Minimum direct gap and effective electron mass across crystals that contain tin

The table lists the minimum direct gap and effective electron mass of 16 crystals that contain tin, calculated with PW91 in SIESTA. Before these calculations, the crystal structures had been relaxed with PBE.

```
crystal             minimum direct gap (eV)  electron mass (mₑ)
Sr2TiSnO6 (P4/m)                        2.8                0.43
Fe2SnPbO6 (R3)                          0.6                0.99
SrSnBi2O6 (R32)                         0.7                0.59
ZnSn2PbO6 (Cm)                          2.0                0.43
SrLu2SnO6 (R32)                         1.0                0.34
Si2SnO6 (C222)                          3.2                0.71
Sr2ZrSnO6 (P4/mmm)                      2.6                0.30
Si3Sn2C5 (Cm)                           1.7                0.30
Sr2ZrSnO6 (P4/m)                        3.5                0.42
Sr2HfSnO6 (P4/m)                        3.6                0.44
SrLa2SnO6 (R32)                         1.7                0.55
SnSiO4 (F-43m)                          2.7                0.51
HfSn3O8 (Pmmm)                          1.1                0.23
NaScSn2O6 (I-42m)                       1.3                0.31
CaZr2SnO6 (P4/mmm)                      2.6                0.72
ZrSnPb2O6 (I4mm)                        2.6                0.33
```

The largest minimum direct gap belongs to Sr2HfSnO6 at 3.6 eV, the smallest minimum direct gap to Fe2SnPbO6 at 0.6 eV. In this table, effective electron mass and minimum direct gap show no clear relation. The 4 crystals that contain zirconium have a mean minimum direct gap of 2.8 eV, the others one of 1.9 eV.